**Defect formation energy and gap between filled and empty levels of point defects in crystals that contain oxygen**

The table lists the defect formation energy and gap between filled and empty levels of 13 point defects in crystals that contain oxygen, calculated with PBEsol in GPAW.

| crystal | crystal structure | defect | defect formation energy (eV) | gap between filled and empty levels (eV) |
|---|---|---|---|---|
| Al3NO3 | R-3m | Al vacancy (next to 1 N and 3 O), cell of 27 atoms | 10.532 | 0.000 |
| ZrHf2TiO8 | C2/m | O vacancy (next to 1 Hf, 1 Ti and 1 Zr), cell of 35 atoms | 6.380 | 0.038 |
| Zn4SiSnO8 | I-4 | Zn vacancy, cell of 27 atoms | 6.255 | 0.000 |
| HfTi3O8 | Immm | O vacancy (site 1 of 3), cell of 35 atoms | 5.758 | 0.000 |
| ZrGe3O8 | Pmmm | O vacancy (site 1 of 4), cell of 35 atoms | 4.701 | 1.103 |
| RbKSn2O3 | R-3m | O vacancy, cell of 27 atoms | 3.979 | 0.443 |
| Zr3GeO8 | I-42m | O vacancy (4-fold site), cell of 23 atoms | 3.941 | 2.742 |
| Mg2ZnCdO4 | P4/mmm | Cd-on-Mg antisite, cell of 32 atoms | 3.292 | 0.068 |
| TiSnPb2O6 | Amm2 | O vacancy (site 5 of 5), cell of 29 atoms | 2.776 | 1.963 |
| MgZnO2 | Pmc2_1 | Mg interstitial, cell of 33 atoms | 1.523 | 1.536 |
| SiO2 | C2 | O interstitial, cell of 25 atoms | 1.513 | 4.652 |
| GeSn3O8 | Immm | Ge-on-Sn antisite (site 2 of 2), cell of 24 atoms | 0.542 | 0.493 |
| MgZn2O3 | P3m1 | Mg-on-Zn antisite (site 3 of 4), cell of 36 atoms | −2.398 | 1.359 |

- Crystals with a larger gap between filled and empty levels tend to have a lower defect formation energy.
- The O vacancy in Zr3GeO8 and the Ge-on-Sn antisite in GeSn3O8 depart from this tendency. The O vacancy in Zr3GeO8 has the larger gap between filled and empty levels (2.742 eV against 0.493 eV), yet its defect formation energy (3.941 eV) is higher than that of the Ge-on-Sn antisite in GeSn3O8 (0.542 eV).
- Likewise, the O vacancy in ZrGe3O8 has a larger gap between filled and empty levels than the Cd-on-Mg antisite in Mg2ZnCdO4 (1.103 eV and 0.068 eV, respectively), while the defect formation energy of the O vacancy in ZrGe3O8 (4.701 eV) is higher than that of the Cd-on-Mg antisite in Mg2ZnCdO4 (3.292 eV).
- The 3 crystals that contain magnesium have a mean defect formation energy of 0.806 eV, the others one of 4.638 eV.
- Among the entries, the highest defect formation energy belongs to the Al vacancy in Al3NO3, at 10.532 eV, and the lowest to the Mg-on-Zn antisite in MgZn2O3, at −2.398 eV.